# Computed band gaps for crystals that contain oxygen

The table lists the band gaps of 12 crystals that contain oxygen, calculated with r2SCAN+rVV10 in VASP. All calculations used structures relaxed beforehand with PBE. Mean atomic masses follow directly from the formulas and are not calculation results.

| crystal | structure | mean atomic mass (u) | band gap (eV) |
|---|---|---|---|
| GeO2 | P4_2/mnm | 34.88 | 1.794 |
| TiSnSO2 | P4/mmm | 46.13 | 0.000 |
| ZrSn2PbO6 | P4/mmm | 63.18 | 1.698 |
| ZrO2 | rutile | 41.07 | 4.034 |
| Nb2O5 | Pbam | 37.97 | 2.854 |
| Li2TaPO6 | R-3 | 32.18 | 3.956 |
| MgTi2O5 | Pmmn | 25.00 | 3.513 |
| Na2OsO4 | P-62m | 42.89 | 0.462 |
| ZrHfSi2O8 | I-4 | 37.82 | 4.768 |
| TiO2 | I4_1/amd | 26.62 | 2.471 |
| InBiSeO2 | I4mm | 86.95 | 0.000 |
| TaSbO5 | P2/m | 54.67 | 0.960 |

Across the table, a larger band gap generally occurs with a lower mean atomic mass. Compared with TiO2, ZrO2 has a larger band gap (4.034 eV versus 2.471 eV) and yet a higher mean atomic mass (41.07 u versus 26.62 u). ZrHfSi2O8 and MgTi2O5 likewise deviate from the trend. With 4.768 eV, the band gap of ZrHfSi2O8 is larger than the 3.513 eV of MgTi2O5, but the mean atomic mass of ZrHfSi2O8 is higher: 37.82 u against 25.00 u. Averaged over the 3 crystals that contain zirconium, the band gap is 3.500 eV, against 1.779 eV for the rest.